Calculations with LDA in SIESTA were carried out for 11 crystals of space group Amm2 that contain ruthenium. The table gives the resulting density, mean nearest-neighbour distance and density of states near the Fermi level. The mean atomic mass is obtained from the composition and does not depend on the calculations.

```
crystal      mean atomic mass (u)  density (g/cm³)  mean nearest-neighbour distance (Å)  DOS within 0.2 eV of the Fermi level (states/eV per atom)
Ir2Ru                         162            19.73                                 2.66                                                        1.0
IrRu5WMo                      122            14.80                                 2.66                                                        0.8
Nb2Al3CuRu4                    73             8.77                                 2.57                                                        0.5
Al3NiCuRu                      51             6.85                                 2.49                                                        0.4
Sc3Ir2RuP3                     79             9.08                                 2.49                                                        0.5
Ni2Ru                          73            10.78                                 2.48                                                        1.5
Co5RuW2                        95            13.88                                 2.47                                                        0.9
Co2Ru                          73            11.00                                 2.45                                                        1.4
BaSrRu2O6                      52             7.13                                 2.10                                                        0.6
SrRu2PbO6                      59             8.34                                 2.08                                                        0.6
SrCaRu2O6                      43             6.35                                 2.05                                                        0.7
```

A higher mean atomic mass mostly goes together with a larger mean nearest-neighbour distance in this table. The tendency does not hold for Co2Ru and Al3NiCuRu: with 73 u the mean atomic mass of Co2Ru is higher than the 51 u of Al3NiCuRu, while the mean nearest-neighbour distance of Co2Ru, 2.45 Å, is smaller than that of Al3NiCuRu, 2.49 Å. Another exception is found for Co5RuW2 and Nb2Al3CuRu4. Although Co5RuW2 has the higher mean atomic mass, at 95 u against 73 u, its mean nearest-neighbour distance of 2.47 Å is smaller than the 2.57 Å obtained for Nb2Al3CuRu4.